Mean nearest-neighbour distances of crystals that contain barium

Using PBEsol in GPAW, mean nearest-neighbour distances were calculated for 10 crystals that contain barium, and the table gives the results. The mean atomic mass is not a result of the calculations but follows directly from the formula.

| crystal | mean nearest-neighbour distance (Å) | mean atomic mass (u) |
|---|---|---|
| BaRu2PbO6 (P4/mmm) | 2.1335 | 64.27 |
| BaSrLi2Bi2 (P-3m1) | 3.0803 | 109.46 |
| Ba4Bi3 (I-43d) | 3.5285 | 168.04 |
| Ba3HfTi2O9 (P4/mmm) | 2.1627 | 55.35 |
| BaHfSO2 (P4/mmm) | 2.3636 | 75.98 |
| RbKBa6 (P-6m2) | 4.3678 | 118.57 |
| BaCa2S3 (P-3m1) | 2.9043 | 52.28 |
| Ba2TlPCl2 (P-6m2) | 3.1741 | 96.82 |
| BaFe2S3 (Cmcm) | 2.3181 | 57.53 |
| Ba3Si2 (P4_32_12) | 2.9863 | 93.63 |

With 4.3678 Å, RbKBa6 has the largest mean nearest-neighbour distance in the table, while BaRu2PbO6 has the smallest, 2.1335 Å. The mean atomic mass and the mean nearest-neighbour distance tend to rise together: a crystal whose mean atomic mass is higher usually has a larger mean nearest-neighbour distance. Compare BaRu2PbO6 with BaCa2S3: BaRu2PbO6 has the higher mean atomic mass, 64.27 u against 52.28 u, and still its mean nearest-neighbour distance (2.1335 Å) is smaller than that of BaCa2S3 (2.9043 Å).

Calculations of this kind do not show whether all of these crystals can be made, and some of them exist only on paper.